These are calculated values, not measured ones: formation energy, density and mean nearest-neighbour distance for 7 crystals that contain cadmium, computed with PET-OMat-S using UPET. The mean atomic mass is not a calculated result. It follows directly from the chemical formula.

| crystal | formation energy (eV/atom) | mean atomic mass (u) | density (g/cm³) | mean nearest-neighbour distance (Å) |
|---|---|---|---|---|
| Cd6Mo (Fm-3m) | 0.1308 | 110.1 | 8.26 | 3.014 |
| Cd6AgAu (R-3m) | -0.0232 | 122.4 | 9.87 | 2.967 |
| Cd3HgAs8 (C222) | -0.0248 | 94.8 | 5.86 | 2.570 |
| Al8Cd2NiPt (P2/m) | -0.2384 | 57.9 | 5.15 | 2.491 |
| Cd5Te2S3 (R3m) | -0.5288 | 91.3 | 5.05 | 2.626 |
| MgCd5Te3Se3 (P3m1) | -0.6171 | 100.5 | 5.12 | 2.728 |
| MgCdTe2 (I-42d) | -0.6717 | 98.0 | 4.59 | 2.832 |

There is a tendency for the formation energy to be higher where the density is higher. Cd6AgAu and Cd6Mo go against this: the density of Cd6AgAu is higher (9.87 g/cm³ against 8.26 g/cm³), yet its formation energy is lower (-0.0232 eV/atom against 0.1308 eV/atom).

The extremes of the density are Cd6AgAu at 9.87 g/cm³ and MgCdTe2 at 4.59 g/cm³. Split the table into the 3 crystals that contain tellurium and the others: the mean density is 4.92 g/cm³ for the first group and 7.29 g/cm³ for the second.